## Crystals of space group Pmmm that contain arsenic: lattice parameter b, lattice parameter c and volume per atom

6 crystals of space group Pmmm that contain arsenic with their lattice parameter b, lattice parameter c and volume per atom, calculated with LDA in VASP.

| crystal | b (Å) | c (Å) | volume per atom (Å³) |
|---|---|---|---|
| LiAlPbAs2 | 4.6115 | 7.12 | 24.3 |
| Li5MoAsPN | 5.2502 | 5.41 | 12.4 |
| AlCuPbAs2 | 4.9655 | 7.01 | 24.7 |
| AlAuPbAs2 | 4.9791 | 7.23 | 26.6 |
| Sc2ZrAs2Se2 | 5.3073 | 5.32 | 21.4 |
| AlAgPbAs2 | 4.8648 | 7.27 | 26.1 |

Lattice parameter c is largest for AlAgPbAs2 (7.27 Å) and smallest for Sc2ZrAs2Se2 (5.32 Å). Lattice parameter c and volume per atom tend to rise together in this table. Against the trend, LiAlPbAs2 has a larger lattice parameter c than AlCuPbAs2, 7.12 Å against 7.01 Å, while its volume per atom of 24.3 Å³ is smaller than the 24.7 Å³ of AlCuPbAs2. AlCuPbAs2 7.01 Å, AlAgPbAs2 7.27 Å, AlAuPbAs2 7.23 Å: only one element changes, down a group, and lattice parameter c does not move one way only.